The table below lists the density and elastic constant C12 of 7 crystals that contain nitrogen. All values were calculated with LDA in VASP.

```
crystal,structure,density (g/cm³),C12 (GPa)
Li5AlTeN2,P4/mmm,2.791,19
ScTiN2,P4/mmm,5.057,163
Y2Al3GaN6,P3m1,5.568,148
ScAlN2,P4/mmm,4.265,76
BN,wurtzite,3.565,147
AgPN2,I-42d,6.520,150
TaN,P-62m,14.605,239
```

As a rule, crystals with a higher density also have a higher elastic constant C12, though the rule does not hold in every case. We can see an exception when we compare Y2Al3GaN6 with ScTiN2. Y2Al3GaN6 has the higher density (5.568 g/cm³ against 5.057 g/cm³), and yet its elastic constant C12 of 148 GPa is lower than the 163 GPa of ScTiN2.